## Distance to the site's neighbours and density of states near the Fermi level of tungsten-doped crystals that contain carbon

The numbers in this table are calculated, not measured: distance to the site's neighbours and density of states near the Fermi level for 9 tungsten-doped crystals that contain carbon, from PBE runs in VASP.

<table>
<tr><th>crystal</th><th>crystal structure</th><th>defect</th><th>mean distance to neighbours (Å)</th><th>DOS within 0.4 eV of the Fermi level (states/eV per atom)</th></tr>
<tr><td>HfC</td><td>rock salt</td><td>W-doped, cell of 32 atoms</td><td>2.248</td><td>0.19</td></tr>
<tr><td>ZrHf2C3</td><td>P-3m1</td><td>W-doped, cell of 24 atoms</td><td>2.253</td><td>0.20</td></tr>
<tr><td>HfTa2C3</td><td>P-3m1</td><td>W-doped, cell of 24 atoms</td><td>2.248</td><td>0.30</td></tr>
<tr><td>TaC</td><td>rock salt</td><td>W-doped, cell of 32 atoms</td><td>2.229</td><td>0.32</td></tr>
<tr><td>Ti2CN</td><td>P4/mmm</td><td>W-doped, cell of 32 atoms</td><td>2.157</td><td>0.34</td></tr>
<tr><td>TaNbC2</td><td>R-3m</td><td>W-doped, cell of 28 atoms</td><td>2.227</td><td>0.35</td></tr>
<tr><td>Ti5CN4</td><td>I4/m</td><td>W-doped, cell of 30 atoms</td><td>2.151</td><td>0.41</td></tr>
<tr><td>TaVC2</td><td>R-3m</td><td>W-doped, cell of 28 atoms</td><td>2.191</td><td>0.45</td></tr>
<tr><td>V2CN</td><td>P4/mmm</td><td>W-doped, cell of 32 atoms</td><td>2.111</td><td>0.70</td></tr>
</table>

Roughly speaking, density of states near the Fermi level runs against distance to the site's neighbours: a larger distance to the site's neighbours mostly goes with a lower density of states near the Fermi level. Compare W-doped ZrHf2C3 with W-doped HfC: distance to the site's neighbours is 2.253 Å and 2.248 Å, density of states near the Fermi level is 0.20 states/eV per atom and 0.19 states/eV per atom. So W-doped ZrHf2C3 has the larger distance to the site's neighbours but the higher density of states near the Fermi level. The density of states near the Fermi level runs from 0.19 states/eV per atom for W-doped HfC up to 0.70 states/eV per atom for W-doped V2CN.